For 7 silicon vacancies, the table gives the maximum atomic spin moment and maximum gap near the Fermi level as calculated in the unnamed plane-wave code at the r2SCAN level.

```
crystal,crystal structure,defect,max. spin moment of an atom (μB),max. gap near the Fermi level (eV)
HfSiO4,I4_1/amd,"Si vacancy, cell of 35 atoms",0.8,4.222
SiO2,Ima2,"Si vacancy, cell of 47 atoms",0.7,3.973
Si3N4,P6_3/m,"Si vacancy, cell of 41 atoms",0.7,3.826
SiGe3O8,C2/m,"Si vacancy, cell of 47 atoms",0.6,2.748
Si3SnO8,C2/m,"Si vacancy (site 2 of 2), cell of 47 atoms",0.6,3.759
MgZnSiO4,Imma,"Si vacancy, cell of 27 atoms",0.4,2.817
Si2SnC3,Cm,"Si vacancy (site 1 of 4), cell of 23 atoms",0.0,1.318
```

The maximum gap near the Fermi level ranges from 1.318 eV for the Si vacancy in Si2SnC3 to 4.222 eV for the Si vacancy in HfSiO4. Crystals with a larger maximum atomic spin moment mostly have a larger maximum gap near the Fermi level as well. The tendency does not hold for the Si vacancy in SiGe3O8 and the Si vacancy in MgZnSiO4. Although the Si vacancy in SiGe3O8 has a larger maximum atomic spin moment (0.6 μB against 0.4 μB), its maximum gap near the Fermi level of 2.748 eV is smaller than the 2.817 eV of the Si vacancy in MgZnSiO4.